### Films with (010) faces: calculated ionisation energy, surface energy, electron affinity and minimum direct gap

This table collects the calculated ionisation energy, surface energy, electron affinity and minimum direct gap of 15 films with (010) faces. Quantum ESPRESSO serves for all calculations, which use PBEsol.

\begin{tabular}{lrrrrrr}
\hline
crystal & crystal structure & film & ionisation energy (eV) & surface energy (J/m²) & electron affinity (eV) & minimum direct gap (eV) \\
\hline
Sc2InN3(010) & Immm & 6.8 Å & 4.10 & 1.13 & 3.0 & 1.4 \\
MgZn2O3(010) & Imm2 & 19.4 Å & 6.21 & 1.06 & 4.7 & 1.6 \\
YIn2Cu3O6(010) & C2/m & 10.1 Å & 4.68 & 0.86 & 3.8 & 0.9 \\
Al2BAs3(010) & Imm2 & 17.1 Å & 4.61 & 1.03 & 4.2 & 0.7 \\
Ga3As2P(010) & Imm2 & 17.8 Å & 4.98 & 0.70 & 4.2 & 1.1 \\
MgZnO2(010) & Cm & 6.5 Å & 5.73 & 1.24 & 3.6 & 2.1 \\
La3YO6(010) & Cm & 3.9 Å & 4.29 & 0.89 & 1.4 & 3.0 \\
ZnCd3Te4(010) & Cm & 6.8 Å & 5.45 & 0.25 & 3.5 & 1.9 \\
MgCd3O4(010) & Amm2 & 13.0 Å & 5.56 & 0.78 & 5.0 & 0.5 \\
In6SbAs5(010) & Cm & 19.6 Å & 4.72 & 0.56 & 4.4 & 0.3 \\
Cd2SeS(010) & Pmc2\_1 & 21.9 Å & 5.69 & 0.33 & 4.8 & 0.9 \\
Y2HfGeO7(010) & Cm & 13.9 Å & 5.68 & 1.24 & 2.0 & 3.7 \\
Li2AgCl3(010) & Immm & 10.5 Å & 5.82 & 0.17 & 2.8 & 3.0 \\
SiGeO4(010) & P2\_1/c & 8.7 Å & 8.47 & 1.15 & 5.6 & 2.9 \\
Li4TaAlO6(010) & Amm2 & 5.2 Å & 5.15 & 0.53 & 2.0 & 3.3 \\
\hline
\end{tabular}

The largest electron affinity belongs to SiGeO4(010) (5.6 eV) and the smallest electron affinity to La3YO6(010) (1.4 eV). A larger electron affinity mostly goes with a smaller minimum direct gap in this set. One exception is SiGeO4(010): its electron affinity is larger than that of YIn2Cu3O6(010) (5.6 eV against 3.8 eV), yet its minimum direct gap is larger (2.9 eV against 0.9 eV). We split the table into the 3 crystals that contain yttrium and the others. Their mean electron affinity is 2.4 eV and 4.0 eV, respectively.